**The Fermi velocity and density of states near the Fermi level of crystals of two elements**

For 7 crystals of two elements, the Fermi velocity and density of states near the Fermi level come from calculations with PBEsol in FLEUR. The table collects them. The mean atomic mass comes from the formula, not from the calculations.

| crystal | mean atomic mass (u) | mean Fermi velocity (×10⁵ m/s) | DOS within 0.2 eV of the Fermi level (states/eV per atom) |
|---|---|---|---|
| NbGa3 (I4/mmm) | 75.5 | 3.51 | 0.2 |
| LuAu2 (I4/mmm) | 189.6 | 7.29 | 0.3 |
| SiPb2 (fluorite) | 147.5 | 7.97 | 0.4 |
| NbCu (WC type) | 78.2 | 5.09 | 0.8 |
| PtW (R-3m) | 189.5 | 6.09 | 0.8 |
| Ru3W (Cu3Au type) | 121.8 | 5.06 | 0.9 |
| FeRu (R-3m) | 78.5 | 3.79 | 1.3 |

Crystals with a higher Fermi velocity mostly have a higher mean atomic mass as well. SiPb2 and LuAu2 go against this. SiPb2 has a higher Fermi velocity (7.97 ×10⁵ m/s against 7.29 ×10⁵ m/s), yet its mean atomic mass is lower (147.5 u against 189.6 u).